Properties of crystals that contain hafnium: bulk modulus, Poisson's ratio and Debye temperature

The following entries cover 10 crystals that contain hafnium. Their bulk modulus, Poisson's ratio and Debye temperature are calculated values, obtained with PET-OMAD-S in UPET 0.3.1.

| crystal | structure | bulk modulus (GPa) | Poisson's ratio | elastic Debye temperature (K) |
|---|---|---|---|---|
| HfSnS4 | P2_1 | 78.52 | 0.3211 | 288.59 |
| ZrHf4N5 | I4/m | 262.83 | 0.2556 | 510.28 |
| HfNi2 | cubic Laves | 173.15 | 0.2989 | 358.81 |
| ZrHfTi2N2 | Amm2 | 187.71 | 0.2333 | 539.47 |
| HfTiC | R3m | 127.75 | 0.2950 | 352.08 |
| HfSi | Cmcm | 142.47 | 0.2640 | 361.07 |
| Hf2Nb2CN3 | P4mm | 256.27 | 0.2438 | 558.04 |
| ZrHfTi2MoN5 | Cm | 260.33 | 0.3044 | 566.40 |
| HfO2 | Pa-3 | 242.13 | 0.3063 | 479.03 |
| Zr3Hf3Al6C10 | P-3m1 | 195.42 | 0.1984 | 664.47 |

A higher bulk modulus generally goes with a higher Debye temperature in this table, with some exceptions. Compared with Zr3Hf3Al6C10, ZrHf4N5 has the higher bulk modulus (262.83 GPa against 195.42 GPa) and yet the lower Debye temperature (510.28 K against 664.47 K). Crystals that contain nitrogen, 4 in number, show a mean bulk modulus of 241.78 GPa, compared with 159.91 GPa for the rest. The bulk modulus ranges from 78.52 GPa for HfSnS4 to 262.83 GPa for ZrHf4N5.